The table lists band gap and mean nearest-neighbour distance for 9 crystals that contain nitrogen. We compute every value with PBEsol, running VASP.

| crystal | band gap (eV) | mean nearest-neighbour distance (Å) |
|---|---|---|
| Ga3AlN4 (Amm2) | 2.2 | 1.918 |
| MoN2 (P6_3/mmc) | 1.1 | 1.611 |
| TaNb2N5 (Cmc2_1) | 0.8 | 1.991 |
| Y2Ga3N5 (I4/mmm) | 0.4 | 2.031 |
| GaIn2N3 (Cmcm) | 0.2 | 2.039 |
| Al2In2AsN3 (P3m1) | 0.0 | 2.028 |
| EuGeN2 (P3m1) | 0.0 | 1.988 |
| GaSb2N3 (P3m1) | 0.0 | 2.063 |
| V5MoN6 (P-6m2) | 0.0 | 2.056 |

Band gap and mean nearest-neighbour distance tend to pull in opposite directions here: a larger band gap usually comes with a smaller mean nearest-neighbour distance. Compare Y2Ga3N5 with EuGeN2. With 0.4 eV against 0.0 eV, Y2Ga3N5 has the larger band gap, yet its mean nearest-neighbour distance of 2.031 Å comes out larger than the 1.988 Å we find for EuGeN2.